The table lists the formation energies of 17 crystals that contain nickel, which we calculate with r2SCAN in GPAW 26.7.0. The mean atomic mass is fixed by the formula and needs no calculation.

| crystal | formation energy (eV/atom) | mean atomic mass (u) |
|---|---|---|
| NiPtSi2 (Pmc2_1) | -0.56 | 77 |
| CoNi3Si2Ge2 (Pmm2) | -0.22 | 55 |
| NiRuSi2 (Pmn2_1) | -0.58 | 54 |
| Ni8SiGe3 (P-6m2) | -0.28 | 60 |
| Ni3PdRu4Si4 (Pm) | -0.43 | 67 |
| Ti2NiIrSi2 (Pmn2_1) | -0.95 | 67 |
| Ni3Si2Ge (Pm) | -0.30 | 51 |
| CoNiSiGe (Pmc2_1) | -0.31 | 55 |
| In2Ni3Bi2 (C2/m) | -0.04 | 118 |
| HfNi4P2 (P4_2/mnm) | -0.79 | 68 |
| TaVNi6 (P2_1/m) | -0.26 | 73 |
| NiPd3Pt4Si8 (Pm) | -0.58 | 86 |
| AlNi (P2_13) | -0.64 | 43 |
| AlNi (Pmmn) | -0.61 | 43 |
| HfNi4As2 (P4_2/mnm) | -0.50 | 80 |
| Ni3C (R-3c) | 0.07 | 47 |
| NiS (R3m) | -0.46 | 45 |

Of all crystals listed, Ni3C shows the highest formation energy, at 0.07 eV/atom, while Ti2NiIrSi2 shows the lowest, at -0.95 eV/atom. Knowing the mean atomic mass of a crystal here says little about its formation energy. The results do not reveal which of these crystals can be produced. Several of them remain purely theoretical.